For 10 films that contain cobalt, the table gives the density of states near the Fermi level and net spin moment per atom as calculated with LDA in FLEUR. All structures here are relaxed beforehand with PBE.

```
crystal         crystal structure                     film  DOS within 0.2 eV of the Fermi level (states/eV per atom)  net moment per atom (μB)
FeCo2(0001)             CdI2 type                    6.2 Å                                                       2.77                       0.0
Co2Ru(0001)             CdI2 type                   12.5 Å                                                       1.69                       0.9
Co2Pd3(001)                     –  10 Å, Co at the surface                                                       1.45                       1.0
Co2Rh3Ir(100)                   –  13 Å, Co at the surface                                                       1.44                       0.6
CoRu3(10-10)                    –   9 Å, Co at the surface                                                       1.38                       0.4
Co2Rh(0001)                     –  12 Å, Rh at the surface                                                       1.23                       1.2
Mn2Fe3Co5(010)                  –  10 Å, Mn at the surface                                                       1.19                       2.2
Fe2CoNi(001)                 Cmcm                    6.2 Å                                                       1.03                       2.0
Fe2CoPd(110)               P4/mmm                    7.8 Å                                                       0.97                       1.9
FeCo(110)               CsCl type                   12.1 Å                                                       0.77                       2.2
```

Where the density of states near the Fermi level is higher, the net spin moment per atom tends to be smaller. The tendency fails for Co2Ru(0001) against CoRu3(10-10): the density of states near the Fermi level of Co2Ru(0001) is higher (1.69 states/eV per atom versus 1.38 states/eV per atom), and still its net spin moment per atom is larger (0.9 μB versus 0.4 μB).